## Fermi velocity, c-axis product of resistivity and mean free path and basal-plane Drude plasma energy in a set of crystals of space group P6/mmm

The table below lists the Fermi velocity, c-axis product of resistivity and mean free path and basal-plane Drude plasma energy of 10 crystals of space group P6/mmm, as calculated with PBE in VASP.

| crystal | mean Fermi velocity (×10⁵ m/s) | c-axis product of resistivity and mean free path (×10⁻¹⁶ Ω m²) | basal-plane Drude plasma energy (eV) |
|---|---|---|---|
| TaC2 | 7.68 | 4.42 | 9.93 |
| BaAu2 | 7.07 | 38.09 | 4.49 |
| HfC2 | 8.89 | 10.18 | 8.78 |
| TlBi2 | 10.18 | 8.59 | 6.72 |
| CrB2 | 2.96 | 5.25 | 5.15 |
| BaLi2 | 4.38 | 30.56 | 3.60 |
| VB2 | 4.81 | 6.34 | 5.70 |
| HfGa2 | 6.47 | 6.85 | 4.19 |
| TaGa2 | 4.44 | 9.74 | 4.60 |
| LuB2 | 6.83 | 11.96 | 5.82 |

The Fermi velocity is highest for TlBi2, at 10.18 ×10⁵ m/s, and lowest for CrB2, at 2.96 ×10⁵ m/s. A tendency can be seen in the table: a higher Fermi velocity mostly comes with a higher basal-plane Drude plasma energy.

An exception is BaAu2. Its Fermi velocity of 7.07 ×10⁵ m/s exceeds the 4.81 ×10⁵ m/s of VB2, but its basal-plane Drude plasma energy, 4.49 eV, is lower than that of VB2, 5.70 eV. Separating the 3 crystals that contain boron from the others gives mean Fermi velocities of 4.87 ×10⁵ m/s and 7.02 ×10⁵ m/s, respectively.